For 9 sheets that contain sulfur I calculated the electron affinity and minimum direct gap with r2SCAN+D4, using VASP 6.6.1, and collected the results in the table below. The crystal structures were relaxed beforehand with PBE+D3(BJ), not with the method used for these values.

| crystal | form | electron affinity (eV) | minimum direct gap (eV) |
|---|---|---|---|
| Sb2S3 | 3 layers | 5.028 | 0.54 |
| Bi2Te2S | 3 layers | 4.527 | 0.61 |
| Bi2S3 | 2 layers | 5.250 | 1.00 |
| In3TeSeS | 2 layers | 4.322 | 1.47 |
| Ga2SeS | 4 layers | 3.766 | 1.84 |
| InS | 2 layers | 4.543 | 1.86 |
| GaS | 4 layers | 3.901 | 2.34 |
| Al2SeS | 2 layers | 4.020 | 2.89 |
| MgAl2S4 | single layer | 2.998 | 2.96 |

If you sort by minimum direct gap, MgAl2S4 comes out on top with 2.96 eV and Sb2S3 at the bottom with 0.54 eV. As a rough rule, crystals with a larger electron affinity here tend to have a smaller minimum direct gap, though not in every case. For InS and In3TeSeS, the electron affinity is 4.543 eV and 4.322 eV, and the minimum direct gap is 1.86 eV and 1.47 eV. Here the crystal with the larger electron affinity has the larger minimum direct gap, against the tendency. Al2SeS and Ga2SeS are also an exception. The electron affinity of Al2SeS (4.020 eV) is larger than that of Ga2SeS (3.766 eV), and still the minimum direct gap of Al2SeS (2.89 eV) is larger than the 1.84 eV of Ga2SeS. With an electron affinity of 4.527 eV for Bi2Te2S and 4.543 eV for InS, the two are close in that respect, yet the minimum direct gap is quite different (0.61 eV versus 1.86 eV).